## Point defects in crystals that contain silver and their distance to the site's neighbours, change in volume per atom and substitution energy

The table lists the distance to the site's neighbours, change in volume per atom and substitution energy of 12 point defects in crystals that contain silver. All values were calculated with PET-OMat-S in UPET.

| crystal | crystal structure | defect | mean distance to neighbours (Å) | change in volume (%) | substitution energy (eV) |
|---|---|---|---|---|---|
| LiGa2AgTe4 | I-4 | K-doped, cell of 32 atoms | 3.190 | 3.64 | -0.56 |
| ZnAg2 | I4/mmm | Au-doped, cell of 27 atoms | 2.855 | 0.94 | -0.15 |
| Al5CoAg2 | P-3m1 | Ge-doped, cell of 32 atoms | 2.900 | 0.77 | 0.37 |
| TiAlCoAg | P4mm | Hf-doped, −3.6% biaxial strain in the (001) plane, cell of 32 atoms | 2.839 | 0.65 | 0.25 |
| AlGaAg2Se4 | I-4 | Zn-doped, cell of 32 atoms | 2.470 | 0.01 | 0.94 |
| AgGaS2 | I-42d | Zn-doped, cell of 32 atoms | 2.345 | -0.04 | 0.41 |
| MgAgSb | P4/nmm | Se-doped, cell of 24 atoms | 3.060 | -0.11 | -0.81 |
| AlAg | R-3m | Au-doped, cell of 32 atoms | 2.877 | -0.14 | -0.57 |
| Ag | P6_3/mmc | Zn-doped, cell of 36 atoms | 2.905 | -0.40 | -0.20 |
| MgAg3 | I4/mmm | Li-doped, cell of 32 atoms | 2.915 | -0.50 | 0.06 |
| CrAgSeS | R3m | P-doped, cell of 28 atoms | 2.491 | -1.26 | 0.51 |
| LiAl2AgPd4 | R-3m | Cu-doped, cell of 32 atoms | 2.822 | -1.36 | -0.39 |

- The largest distance to the site's neighbours in the table is that of K-doped LiGa2AgTe4. The smallest is that of Zn-doped AgGaS2.
- Look at the distance to the site's neighbours and the substitution energy side by side. Where the distance to the site's neighbours is larger, the substitution energy is mostly lower.
- An exception appears with Ge-doped Al5CoAg2 and Cu-doped LiAl2AgPd4. Of the two, Ge-doped Al5CoAg2 has the larger distance to the site's neighbours: 2.900 Å versus 2.822 Å. Its substitution energy, however, is higher: 0.37 eV versus -0.39 eV.
- We see the same break with Li-doped MgAg3 and Au-doped AlAg. For Li-doped MgAg3, the distance to the site's neighbours is 2.915 Å. For Au-doped AlAg, it is 2.877 Å. So Li-doped MgAg3 has the larger distance to the site's neighbours of the two. Still, its substitution energy is higher: 0.06 eV for Li-doped MgAg3 and -0.57 eV for Au-doped AlAg.
- Compare Ge-doped Al5CoAg2 with Au-doped AlAg. The distance to the site's neighbours is almost equal, 2.900 Å against 2.877 Å. The substitution energy, however, is 0.37 eV against -0.57 eV.

Each defect is neutral. The reference for its energy is exchange of atoms with the pure elements.